**Table of outward shift of the neighbours and maximum gap near the Fermi level for arsenic vacancies**

Values of outward shift of the neighbours and maximum gap near the Fermi level for 10 arsenic vacancies. They were calculated in GPAW 26.7.0 with PBE.

| crystal | crystal structure | defect | mean outward shift of neighbours (Å) | max. gap near the Fermi level (eV) |
|---|---|---|---|---|
| Ga3InAs4 | P-43m | As vacancy, cell of 31 atoms | -0.2 | 0.48 |
| AlIn3As4 | Pmm2 | As vacancy (next to 1 Al and 3 In), cell of 31 atoms | -0.2 | 0.51 |
| LiCrAsBr | P3m1 | As vacancy, cell of 35 atoms | 0.2 | 0.44 |
| Al5GaAs6 | Cm | As vacancy (site 4 of 6), cell of 35 atoms | -0.1 | 0.44 |
| RuOsAs4 | P2/m | As vacancy (next to 1 As, 1 Os and 2 Ru), cell of 23 atoms | 0.2 | 0.25 |
| Ga2BAs3 | Imm2 | As vacancy (next to 1 B), cell of 29 atoms | 0.4 | 0.27 |
| Cu6Hg3As4S12 | R3 | As vacancy (site 2 of 2), cell of 24 atoms | 0.0 | 0.51 |
| AlInAs2 | P-4m2 | As vacancy, +2% biaxial strain in the (001) plane, cell of 31 atoms | -0.1 | 0.87 |
| AlGa4As5 | Cm | As vacancy (site 1 of 5), cell of 29 atoms | -0.2 | 0.55 |
| As4P3Br3 | – | As vacancy (next to 4 P), sheet, cell of 29 atoms | -0.4 | 1.00 |

There is a tendency here. Crystals with a larger outward shift of the neighbours usually have a smaller maximum gap near the Fermi level. An example that breaks the trend is the As vacancy in AlInAs2, whose outward shift of the neighbours of -0.1 Å is larger than the -0.2 Å of the As vacancy in Ga3InAs4, but whose maximum gap near the Fermi level of 0.87 eV is larger than the 0.48 eV of the As vacancy in Ga3InAs4. The As vacancy in Ga2BAs3 has the largest outward shift of the neighbours in the table, 0.4 Å. The As vacancy in As4P3Br3 has the smallest outward shift of the neighbours, -0.4 Å.